Calculated mean nearest-neighbour distance, longitudinal speed of sound and transverse speed of sound of crystals of space group Pm

Calculated values of mean nearest-neighbour distance, longitudinal speed of sound and transverse speed of sound are given below for 7 crystals of space group Pm. All were obtained with MACE-MPA-0 using MACE.

| crystal | mean nearest-neighbour distance (Å) | longitudinal speed of sound (km/s) | transverse speed of sound (km/s) |
|---|---|---|---|
| Mg4CdPdAs4 | 2.659 | 3.9 | 1.7 |
| Pd3PtSi4 | 2.449 | 5.2 | 2.7 |
| Ni3PtSi2Ge2 | 2.346 | 5.2 | 2.7 |
| Ni3PtSi3Ge | 2.342 | 5.5 | 2.9 |
| Sc4GaIn3N8 | 2.243 | 7.0 | 4.0 |
| MnFe3B4 | 1.948 | 7.9 | 4.8 |
| CdSnH2O4 | 1.438 | 5.3 | 3.0 |

Among the crystals listed, Mg4CdPdAs4 has the largest mean nearest-neighbour distance, at 2.659 Å, and CdSnH2O4 the smallest, at 1.438 Å. Where the transverse speed of sound is higher, the mean nearest-neighbour distance is, as a rule, smaller. Against this trend, the mean nearest-neighbour distance of Sc4GaIn3N8 (2.243 Å) is larger than that of CdSnH2O4 (1.438 Å), even though the transverse speed of sound of Sc4GaIn3N8 (4.0 km/s) is higher than that of CdSnH2O4 (3.0 km/s).